### Crystals that contain phosphorus, formation energy, density of states near the Fermi level and volume per atom

We ran LDA calculations in CP2K for 9 crystals that contain phosphorus. The table gives the resulting formation energy, density of states near the Fermi level and volume per atom for each of them.

```
crystal,formation energy (eV/atom),DOS within 0.2 eV of the Fermi level (states/eV per atom),volume per atom (Å³)
AlGa3Bi3P (Pmm2),-0.053,0.1,27.5
In2BSb2P (I-4m2),0.195,0.1,24.9
Al2InSbP2 (P3m1),-0.287,0.1,24.0
AlIn3P4 (I-43m),0.096,0.4,18.9
Zn2HgAsP (P4mm),0.116,0.4,20.1
Ti2As3P2I3 (Cm),-0.416,0.4,23.9
AlIn2P3 (P-3m1),-0.137,0.5,18.6
Ga2SbP (P4/mmm),0.098,0.5,19.7
Mo2PN (P-6m2),-0.634,0.6,11.8
```

The volume per atom is largest for AlGa3Bi3P (27.5 Å³) and smallest for Mo2PN (11.8 Å³). In most cases, the crystal with the larger volume per atom has the lower density of states near the Fermi level. This does not hold for Ga2SbP and AlIn3P4. The volume per atom of Ga2SbP is larger (19.7 Å³ against 18.9 Å³), but its density of states near the Fermi level of 0.5 states/eV per atom is higher than the 0.4 states/eV per atom of AlIn3P4. Al2InSbP2 and Ti2As3P2I3 have nearly the same volume per atom (24.0 Å³ and 23.9 Å³), but clearly different values of the density of states near the Fermi level: 0.1 states/eV per atom and 0.4 states/eV per atom.